## Crystals of three elements: mean nearest-neighbour distance, refractive index at 193 nm and band gap

Here are 14 crystals of three elements with their mean nearest-neighbour distance, refractive index at 193 nm and band gap. The values come from LAK calculations run in VASP.

<table>
<tr><th>crystal</th><th>structure</th><th>mean nearest-neighbour distance (Å)</th><th>refractive index at 193 nm</th><th>band gap (eV)</th></tr>
<tr><td>Li2AlRh</td><td>F-43m</td><td>2.5968</td><td>1.126</td><td>0.00</td></tr>
<tr><td>NiIrGe2</td><td>Pmc2_1</td><td>2.4280</td><td>1.783</td><td>0.00</td></tr>
<tr><td>NbCo2Ag</td><td>Heusler</td><td>2.6431</td><td>1.072</td><td>0.00</td></tr>
<tr><td>CuInS2</td><td>P-4m2</td><td>2.4002</td><td>2.244</td><td>0.49</td></tr>
<tr><td>W3MoO12</td><td>I4mm</td><td>1.8166</td><td>1.515</td><td>0.75</td></tr>
<tr><td>CdGeP2</td><td>I-42d</td><td>2.4274</td><td>1.649</td><td>1.41</td></tr>
<tr><td>YCuS2</td><td>P-4m2</td><td>2.4653</td><td>2.195</td><td>1.76</td></tr>
<tr><td>MgGeP2</td><td>I-42d</td><td>2.4044</td><td>1.839</td><td>2.12</td></tr>
<tr><td>Mg4Se3O</td><td>Pm-3m</td><td>2.6364</td><td>3.324</td><td>2.16</td></tr>
<tr><td>SrTiO3</td><td>cubic perovskite</td><td>2.1347</td><td>1.636</td><td>2.40</td></tr>
<tr><td>ZnGeO3</td><td>R3c</td><td>1.9064</td><td>2.252</td><td>2.53</td></tr>
<tr><td>Mg4SeO3</td><td>Pm-3m</td><td>2.3273</td><td>2.752</td><td>4.24</td></tr>
<tr><td>ZnSiO3</td><td>R3c</td><td>1.8253</td><td>2.162</td><td>4.63</td></tr>
<tr><td>Mg2PN3</td><td>Cmc2_1</td><td>1.7795</td><td>2.626</td><td>4.68</td></tr>
</table>

There is a general tendency for the refractive index at 193 nm to be higher where the band gap is larger, with some exceptions. SrTiO3 doesn't fit that tendency. Its band gap is larger than that of CuInS2 (2.40 eV against 0.49 eV), yet its refractive index at 193 nm is lower (1.636 against 2.244). The same thing happens with ZnSiO3 and Mg4Se3O. The band gap of ZnSiO3 is larger than that of Mg4Se3O (4.63 eV vs. 2.16 eV), yet its refractive index at 193 nm is lower (2.162 vs. 3.324). A similar band gap doesn't mean a similar refractive index at 193 nm here. MgGeP2 and Mg4Se3O have 2.12 eV and 2.16 eV, but 1.839 and 3.324.